Crystals of space group I-4 compared by mean nearest-neighbour distance, net spin moment per atom and density

Calculations with PBEsol in the unnamed plane-wave code give the mean nearest-neighbour distance, net spin moment per atom and density of the 8 crystals of space group I-4 collected in the table.

```
crystal      mean nearest-neighbour distance (Å)  net moment per atom (μB)  density (g/cm³)
MnGaInTe4                                  2.670                       0.7            5.650
MnCuAgSiTe4                                2.578                       0.6            5.727
VGaCu2Se4                                  2.391                       0.2            5.487
MnCu2SnS4                                  2.304                       0.6            4.540
NiCu2SnS4                                  2.236                       0.1            4.889
Zr2NbVO8                                   1.940                       0.2            5.880
ZrHfNbVO8                                  1.939                       0.2            7.042
Cu4SiGeO8                                  1.771                       0.2            4.984
```

There is a tendency for net spin moment per atom and mean nearest-neighbour distance to go together: a larger net spin moment per atom generally comes with a larger mean nearest-neighbour distance. Compare Cu4SiGeO8 with NiCu2SnS4. The net spin moment per atom of Cu4SiGeO8 is 0.2 μB, that of NiCu2SnS4 0.1 μB, and yet the mean nearest-neighbour distance of Cu4SiGeO8 (1.771 Å) is smaller than that of NiCu2SnS4 (2.236 Å).

The calculations leave open whether each of these crystals can be made, and some of them have so far existed only on paper.